**Table: Fermi velocity and density of states near the Fermi level for crystals of three elements**

The table below lists the Fermi velocity and density of states near the Fermi level of 10 crystals of three elements, which I calculated with r2SCAN in VASP 6.6.1. These values rest on structures that had already been relaxed, using PBE rather than the present method. The mean atomic mass is taken from the formula, so it is not a calculated result like the rest of the table.

| crystal | structure | mean Fermi velocity (×10⁵ m/s) | DOS within 0.2 eV of the Fermi level (states/eV per atom) | mean atomic mass (u) |
|---|---|---|---|---|
| CoMoSi | half-Heusler | 1.92 | 1.0 | 60.99 |
| ZnPtAs2 | R3m | 5.89 | 0.5 | 102.58 |
| CoAg2Sn | Heusler | 2.06 | 1.4 | 98.35 |
| Al2PBr | R-3m | 6.74 | 0.4 | 41.21 |
| VOs2Si | Heusler | 2.53 | 0.5 | 114.87 |
| Al2NiPt | Pmmm | 7.79 | 0.4 | 76.93 |
| TiAl2Ag | P3m1 | 2.35 | 0.9 | 52.43 |
| Co2NiRh | Pmm2 | 3.25 | 0.8 | 69.87 |
| YIrC2 | Amm2 | 4.14 | 0.2 | 76.29 |
| ZrHfSi2 | Cmmm | 4.68 | 0.4 | 81.47 |

Of the crystals in the table, Al2NiPt has the highest Fermi velocity (7.79 ×10⁵ m/s) and CoMoSi the lowest (1.92 ×10⁵ m/s). On the whole, crystals with a higher density of states near the Fermi level have a lower Fermi velocity, though the rule is not strict. Compare ZnPtAs2 and YIrC2. The density of states near the Fermi level is 0.5 states/eV per atom for ZnPtAs2 and 0.2 states/eV per atom for YIrC2, the Fermi velocity 5.89 ×10⁵ m/s and 4.14 ×10⁵ m/s. Here the crystal with the higher density of states near the Fermi level has the higher Fermi velocity, contrary to the trend. Of the crystals in the table, 3 contain cobalt. Their mean Fermi velocity is 2.41 ×10⁵ m/s, against 4.87 ×10⁵ m/s for the remaining ones.